The values of band gaps in this table are calculated, not measured. They come from LDA runs in FLEUR MaX-R8.1 for 8 crystals of space group R3m. The geometries used here come from an earlier relaxation with r2SCAN+rVV10. The column of mean atomic mass comes from the formula, not from the calculations.

```json
[
  {"crystal": "Ga2TeSe2", "mean atomic mass (u)": 85, "band gap (eV)": 0.0},
  {"crystal": "InSbAsP", "mean atomic mass (u)": 86, "band gap (eV)": 0.0},
  {"crystal": "Zn3GeO4", "mean atomic mass (u)": 42, "band gap (eV)": 0.2},
  {"crystal": "MoTe2", "mean atomic mass (u)": 117, "band gap (eV)": 0.8},
  {"crystal": "ScGeBiTe4", "mean atomic mass (u)": 120, "band gap (eV)": 0.7},
  {"crystal": "Sb2TeSe2", "mean atomic mass (u)": 106, "band gap (eV)": 0.4},
  {"crystal": "SnSb2Te2Se2", "mean atomic mass (u)": 111, "band gap (eV)": 0.0},
  {"crystal": "WTe2", "mean atomic mass (u)": 146, "band gap (eV)": 0.9}
]
```

Where the mean atomic mass is higher, the band gap is mostly larger too. InSbAsP has a higher mean atomic mass than Zn3GeO4, at 86 u against 42 u. Yet its band gap is smaller, at 0.0 eV against 0.2 eV. Split the table into the 3 crystals that contain selenium and the rest. The mean band gap is 0.1 eV for the first group and 0.5 eV for the second. Band gaps calculated with LDA are usually smaller than measured ones.